Computed minimum direct gaps for a set of crystals that contain titanium

Below we give the minimum direct gaps for 12 crystals that contain titanium, as calculated with G0W0@PBEsol in VASP. A preceding relaxation with LDA provides the crystal structures used here. We derive the mean atomic mass from each formula, independently of the calculations.

| crystal | minimum direct gap (eV) | mean atomic mass (u) |
|---|---|---|
| HfTiPb2O6 (P4mm) | 3.3 | 74 |
| ZrTiPb2O6 (P4mm) | 3.3 | 65 |
| ZrHf2TiS8 (P-42m) | 1.2 | 63 |
| HfTiO4 (I-4m2) | 4.4 | 48 |
| BaTiO3 (cubic perovskite) | 3.4 | 47 |
| BaTiO3 (Amm2) | 3.9 | 47 |
| Zr2HfTiO8 (P1) | 4.8 | 45 |
| Sr2TiSnO6 (P4mm) | 5.4 | 44 |
| SrTiO3 (cubic perovskite) | 3.8 | 37 |
| ZrTiO4 (Pmmn) | 3.8 | 34 |
| ZrTiO4 (I-4m2) | 4.4 | 34 |
| MgTiO3 (R-3) | 5.9 | 24 |

A larger minimum direct gap mostly goes with a lower mean atomic mass in this set. Compared with ZrTiO4 (Pmmn), Zr2HfTiO8 has a larger minimum direct gap (4.8 eV against 3.8 eV), yet a higher mean atomic mass (45 u against 34 u), contrary to the trend. Another exception involves SrTiO3 and HfTiO4. Here HfTiO4 shows the larger minimum direct gap, 4.4 eV against 3.8 eV, and nevertheless a higher mean atomic mass, 48 u against 37 u for SrTiO3. With 5.9 eV, MgTiO3 reaches the largest minimum direct gap of the set. ZrHf2TiS8 marks the other end with 1.2 eV. Calculations of this kind leave open whether each of these crystals can be synthesised. Some of them exist only as computed structures.